# Minimum optical phonon frequency, effective hole mass and maximum zone-centre phonon frequency without LO shift of crystals that contain zirconium

The following table holds 7 crystals that contain zirconium. For each of them the minimum optical phonon frequency, effective hole mass and maximum zone-centre phonon frequency without LO shift were calculated with PBEsol, and the program used was VASP.

| crystal | structure | min. optical phonon at Γ (cm⁻¹) | hole mass (mₑ) | max. phonon at Γ, no LO shift (cm⁻¹) |
|---|---|---|---|---|
| ZrSiO4 | Pmmm | -256 | 2.33 | 922.4 |
| ZrMoO5 | Pm | -240 | 1.89 | 862.5 |
| ZrO2 | rutile | 115 | 1.93 | 769.0 |
| ZrSnPb2O6 | Amm2 | -64 | 0.64 | 719.5 |
| ZrSnC2 | P-4m2 | 134 | 0.56 | 651.0 |
| ZrHfPb2Se6 | Cm | 21 | 0.43 | 284.6 |
| ZrRhAs | half-Heusler | 195 | 0.37 | 228.1 |

Of all the crystals in the table, ZrSiO4 has the largest effective hole mass, 2.33 mₑ, and ZrRhAs the smallest, 0.37 mₑ. On the whole, the effective hole mass is larger where the maximum zone-centre phonon frequency without LO shift is higher, although this is a tendency and not a strict rule.

ZrMoO5 and ZrO2 go against the tendency. Although the maximum zone-centre phonon frequency without LO shift of ZrMoO5 is higher (862.5 cm⁻¹ versus 769.0 cm⁻¹), its effective hole mass is smaller than that of ZrO2 (1.89 mₑ versus 1.93 mₑ). If we take the 4 crystals that contain oxygen, their effective hole mass averages 1.70 mₑ. For the rest of the table the average is 0.45 mₑ. A negative phonon frequency in a table like this one is the usual way of writing an imaginary frequency. Such a frequency indicates that the structure is unstable in the form in which it was computed.